## Notes on formation energy, volume per atom, bulk modulus and Young's modulus of crystals of four elements

This table holds the formation energy, volume per atom, bulk modulus and Young's modulus of 18 crystals of four elements, calculated with PBEsol in the unnamed plane-wave code.

```
crystal              formation energy (eV/atom)  volume per atom (Å³)  bulk modulus (GPa)  Young's modulus (GPa)
LaBiTe2F2 (P3m1)                         −1.788                 26.62                  47                  33.08
Au2HgSiTe4 (I-42m)                       −0.023                 30.24                  55                  42.98
Na4WMoO8 (F-43m)                         −2.129                 13.45                  55                  76.70
Zn3CdSO3 (Pm)                            −1.122                 14.74                  92                  77.16
BaSrCd4P4 (C2/m)                         −0.618                 23.94                  59                  88.96
Zn2GePbP4 (I-4)                          −0.086                 21.53                  73                 103.84
AlGa3In2P6 (P3m1)                        −0.338                 21.88                  77                 108.31
NiPd2IrGe2 (P4/nmm)                      −0.351                 14.39                 189                 116.61
Al6GaBP8 (F-43m)                         −0.437                 19.20                  91                 130.65
NaMoSO (R3m)                             −1.177                 13.37                 102                 141.90
SrZrTi2O6 (P4/mmm)                       −2.881                 11.36                 197                 167.10
Li2NbBiO6 (R-3)                          −1.924                 11.20                 127                 193.36
Ti2GeSnO6 (P4/mmm)                       −2.174                 11.58                 194                 226.78
TiTaRhRu (P4mm)                          −0.552                 14.86                 244                 234.63
TiNbAl12W2 (I4/mmm)                      −0.281                 15.16                 138                 239.04
Al5CuWMo (P4/mmm)                        −0.198                 14.40                 160                 267.17
TaNbAsP (Imm2)                           −0.867                 16.30                 196                 279.20
HfTiNbN3 (I4mm)                          −1.648                 10.53                 286                 408.50
```

Sorting by bulk modulus roughly reverses the order by volume per atom, since higher bulk moduli tend to come with smaller volumes per atom. TiTaRhRu and Li2NbBiO6 go against this. TiTaRhRu has the higher bulk modulus of the two, 244 GPa compared with 127 GPa, but its volume per atom, 14.86 Å³, is larger than the 11.20 Å³ of Li2NbBiO6. I get the largest volume per atom for Au2HgSiTe4, at 30.24 Å³, and the smallest volume per atom for HfTiNbN3, at 10.53 Å³.